**Distance to the site's neighbours and change in volume per atom of selenium-doped crystals**

The table covers 15 selenium-doped crystals. Each row gives distance to the site's neighbours and change in volume per atom as calculated with PET-OMAD-S, using UPET.

| crystal | crystal structure | defect | mean distance to neighbours (Å) | change in volume (%) |
|---|---|---|---|---|
| KCu4S3 | P4/mmm | Se-doped, cell of 32 atoms | 2.4060 | 0.91 |
| ZnS | zinc blende | Se-doped, cell of 32 atoms | 2.4153 | 0.94 |
| Mo3PC2 | R32 | Se-doped, cell of 24 atoms | 2.4408 | 3.96 |
| TaNbN | P3m1 | Se-doped, cell of 27 atoms | 2.4512 | 4.35 |
| Al4AsP3 | Pm | Se-doped, cell of 32 atoms | 2.5303 | 0.64 |
| TiS | NiAs type | Se-doped, cell of 36 atoms | 2.5323 | 0.94 |
| Al2AsP | R3m | Se-doped, cell of 28 atoms | 2.5425 | 0.75 |
| Ga2AsP | P3m1 | Se-doped, cell of 32 atoms | 2.5448 | 1.11 |
| Be2Cd3S5 | R3m | Se-doped, cell of 30 atoms | 2.5693 | 0.97 |
| GaSb | zinc blende | Se-doped, cell of 32 atoms | 2.6058 | −0.82 |
| HgCdTe2 | P-4m2 | Se-doped, cell of 32 atoms | 2.6732 | −1.17 |
| In2SbP | R3m | Se-doped, cell of 28 atoms | 2.7225 | −1.06 |
| In2AsP | P3m1 | Se-doped, cell of 36 atoms | 2.7253 | 0.37 |
| Te | P3_221 | Se-doped, cell of 27 atoms | 2.7410 | −0.94 |
| In3Sb2As | P-3m1 | Se-doped, cell of 24 atoms | 2.9031 | 0.58 |

I see a tendency for the change in volume per atom to be smaller in crystals whose distance to the site's neighbours is larger. Against this tendency, Se-doped Ga2AsP has a larger distance to the site's neighbours than Se-doped KCu4S3 (2.5448 Å against 2.4060 Å) and yet a larger change in volume per atom (1.11 % against 0.91 %). I find the same kind of exception when I compare Se-doped Be2Cd3S5 with Se-doped Al4AsP3. With 2.5693 Å against 2.5303 Å, Se-doped Be2Cd3S5 has the larger distance to the site's neighbours, and still its change in volume per atom is larger: 0.97 %, where Se-doped Al4AsP3 gives 0.64 %. The change in volume per atom is largest for Se-doped TaNbN, at 4.35 %, and smallest for Se-doped HgCdTe2, at −1.17 %.